## Results for crystals of space group Pmmm: mean nearest-neighbour distance and effective hole mass

Using SIESTA 5.4.2 at the AM05 level, the mean nearest-neighbour distance and effective hole mass were computed for 6 crystals of space group Pmmm, and the table below reports them.

| crystal | mean nearest-neighbour distance (Å) | hole mass (mₑ) |
|---|---|---|
| CsSnI2Cl | 3.20 | 0.368 |
| CsSnIBrCl | 3.13 | 0.388 |
| CsSnBr2Cl | 3.08 | 0.391 |
| Ti2GeSnO8 | 1.95 | 1.669 |
| ZrHfSiGeO8 | 1.93 | 2.259 |
| SiGeSn2O8 | 1.92 | 1.779 |

Looking at the mean nearest-neighbour distance column, CsSnI2Cl stands at the top with 3.20 Å, whereas SiGeSn2O8, at 1.92 Å, has the smallest mean nearest-neighbour distance of the table. The two properties tend to move in opposite directions: where the mean nearest-neighbour distance is larger, the effective hole mass is usually smaller. The tendency does not hold for ZrHfSiGeO8 and SiGeSn2O8. Here the crystal with the larger mean nearest-neighbour distance is ZrHfSiGeO8 (1.93 Å against 1.92 Å), but the effective hole mass of ZrHfSiGeO8 (2.259 mₑ) is larger than that of SiGeSn2O8 (1.779 mₑ).